## Calculated minimum direct gaps of crystals of space group P3m1

The table below lists the minimum direct gaps of 6 crystals of space group P3m1, calculated with G0W0@PBE in VASP 6.6.1. The crystal structures used in these calculations had previously been relaxed with rVV10. The mean atomic mass requires no calculation of the kind reported here, since it is fixed by the chemical formula.

```json
[
  {"crystal": "Ga4TeSeS2", "mean atomic mass (u)": 68.70, "minimum direct gap (eV)": 1.08},
  {"crystal": "SnSeS", "mean atomic mass (u)": 76.58, "minimum direct gap (eV)": 1.41},
  {"crystal": "SiGeP2", "mean atomic mass (u)": 40.67, "minimum direct gap (eV)": 1.82},
  {"crystal": "TiSnSe2S2", "mean atomic mass (u)": 64.77, "minimum direct gap (eV)": 1.22},
  {"crystal": "Al4TeSeS2", "mean atomic mass (u)": 47.33, "minimum direct gap (eV)": 2.21},
  {"crystal": "Mo2Te3Se", "mean atomic mass (u)": 108.95, "minimum direct gap (eV)": 1.03}
]
```

The largest minimum direct gap in the table belongs to Al4TeSeS2, with 2.21 eV. At the other end of the range lies Mo2Te3Se, with 1.03 eV. An inverse relation between mean atomic mass and minimum direct gap is apparent. Crystals whose mean atomic mass is higher generally have a smaller minimum direct gap, though not in every case. An exception is SnSeS. Its mean atomic mass (76.58 u) is higher than that of Ga4TeSeS2 (68.70 u), yet its minimum direct gap, 1.41 eV, is larger than the 1.08 eV of Ga4TeSeS2.